The table below lists the minimum direct gap, lattice parameter a and density of 6 crystals with the fluorite structure, as calculated with rev-vdW-DF2 in CP2K 2026.2. The mean atomic mass given in the table was not a result of the calculations but followed from the chemical formula.

| crystal | minimum direct gap (eV) | a (Å) | density (g/cm³) | mean atomic mass (u) |
|---|---|---|---|---|
| BaF2 | 6.539 | 6.2246 | 4.8 | 58.44 |
| CdF2 | 3.378 | 5.4520 | 6.2 | 50.14 |
| SrF2 | 6.728 | 5.8270 | 4.2 | 41.87 |
| CaCl2 | 4.748 | 6.7009 | 2.4 | 36.99 |
| CaF2 | 7.292 | 5.4820 | 3.1 | 26.02 |
| MgF2 | 6.886 | 4.9677 | 3.4 | 20.77 |

A higher mean atomic mass was usually found in the crystals whose density was higher. One exception was MgF2, whose density of 3.4 g/cm³ was higher than the 2.4 g/cm³ of CaCl2, while its mean atomic mass, 20.77 u, was lower than that of CaCl2, 36.99 u. Although the atoms of CaCl2 were heavier on average, CaCl2 was less dense than MgF2. This was because each atom occupied more volume, 25.074 Å³ compared with 10.216 Å³. The highest density in the table was that of CdF2 (6.2 g/cm³), and the lowest was that of CaCl2 (2.4 g/cm³). The series MgF2 3.4 g/cm³, CaF2 3.1 g/cm³, SrF2 4.2 g/cm³, BaF2 4.8 g/cm³ differed only in one element, taken from successive rows of the same group, yet the density went up at some steps and down at others.